### Computed substitution energy, change in volume per atom and gap between filled and empty levels in magnesium-doped crystals that contain sulfur

The table below lists the substitution energy, change in volume per atom and gap between filled and empty levels of 8 magnesium-doped crystals that contain sulfur, all calculated with r2SCAN in VASP 6.6.1.

```
crystal	crystal structure	defect	substitution energy (eV)	change in volume (%)	gap between filled and empty levels (eV)
InAgS2	I-42d	Mg-doped, cell of 32 atoms	-1.542	0.69	0.000
PbS	rock salt	Mg-doped, cell of 32 atoms	-1.369	-1.96	0.678
Zn2Cd3HgS6	Cm	Mg-doped, cell of 36 atoms	-1.772	-0.68	1.462
ZnCd3Se2S2	P3m1	Mg-doped, cell of 32 atoms	-1.619	0.79	1.269
NaYS2	R-3m	Mg-doped, cell of 28 atoms	1.292	-3.23	0.000
NaNbS2	P6_3/mmc	Mg-doped, cell of 32 atoms	1.423	-0.94	0.000
Al2Hg3S6	R3	Mg-doped, cell of 33 atoms	0.731	-0.04	0.000
Zn2Cd4Se5S	P3m1	Mg-doped, cell of 36 atoms	-1.377	0.76	1.237
```

The 3 crystals that contain cadmium have a mean gap between filled and empty levels of 1.323 eV, compared with 0.136 eV for the rest. Crystals with a higher substitution energy tend to have a smaller gap between filled and empty levels. Not every pair follows this pattern. Although Mg-doped PbS has a higher substitution energy than Mg-doped InAgS2, -1.369 eV versus -1.542 eV, its gap between filled and empty levels of 0.678 eV is larger than that of Mg-doped InAgS2, which is 0.000 eV.